A comparison of distance to the site's neighbours, substitution energy and change in volume per atom among phosphorus-doped crystals

The table below lists the distance to the site's neighbours, substitution energy and change in volume per atom of 8 phosphorus-doped crystals, all calculated with HSE06 in the unnamed code.

```
crystal    crystal structure                     defect  mean distance to neighbours (Å)  substitution energy (eV)  change in volume (%)
Cd5S4O                 I-4m2  P-doped, cell of 30 atoms                            2.555                      2.66                 0.336
BaBiO3                   R-3  P-doped, cell of 30 atoms                            2.551                      4.99                 3.405
BaCu6As2              P4/mmm  P-doped, cell of 36 atoms                            2.349                     −0.07                −0.606
BaWO4                 I4_1/a  P-doped, cell of 24 atoms                            2.270                      6.01                 5.713
Cu2GeTeS2               Imm2  P-doped, cell of 30 atoms                            2.264                      1.59                −0.141
Cu2GeS3                 Imm2  P-doped, cell of 30 atoms                            2.236                      1.56                 0.086
LuVO4               I4_1/amd  P-doped, cell of 36 atoms                            2.105                      7.04                 3.494
ZrB2                  P6/mmm  P-doped, cell of 24 atoms                            1.952                      2.33                 2.623
```

The change in volume per atom and the substitution energy broadly rise together. Where the change in volume per atom is larger, the substitution energy is usually higher too. A counterexample is provided by P-doped BaWO4, whose change in volume per atom of 5.713 % is larger than the 3.494 % of P-doped LuVO4, while its substitution energy of 6.01 eV is lower than that of P-doped LuVO4, which is 7.04 eV. Separating the table into the 3 crystals that contain copper and the rest gives mean values of the change in volume per atom of −0.220 % and 3.114 % respectively. The change in volume per atom ranges from −0.606 % for P-doped BaCu6As2 to 5.713 % for P-doped BaWO4.